Effective hole mass and band gap of crystals of four elements from calculation

I ran PBE calculations in the unnamed code for 6 crystals of four elements, and the table gives the effective hole mass and band gap that came out of them.

```
crystal      structure  hole mass (mₑ)  band gap (eV)
Al2CuAgSe4          Pc           0.397            0.8
SiGe3Sn4O16       Imm2           1.539            1.0
SiGeSn2O8         Cmm2           1.568            1.2
LuAgSeS         I4_1md           0.542            0.8
MgZn2Sn3O6        P3m1           1.419            0.8
Si3GeSn4O16       Imm2           1.561            1.5
```

A larger band gap usually goes with a larger effective hole mass here. Compare Si3GeSn4O16 with SiGeSn2O8. Although Si3GeSn4O16 has the larger band gap, 1.5 eV against 1.2 eV, its effective hole mass of 1.561 mₑ is smaller than that of SiGeSn2O8, 1.568 mₑ.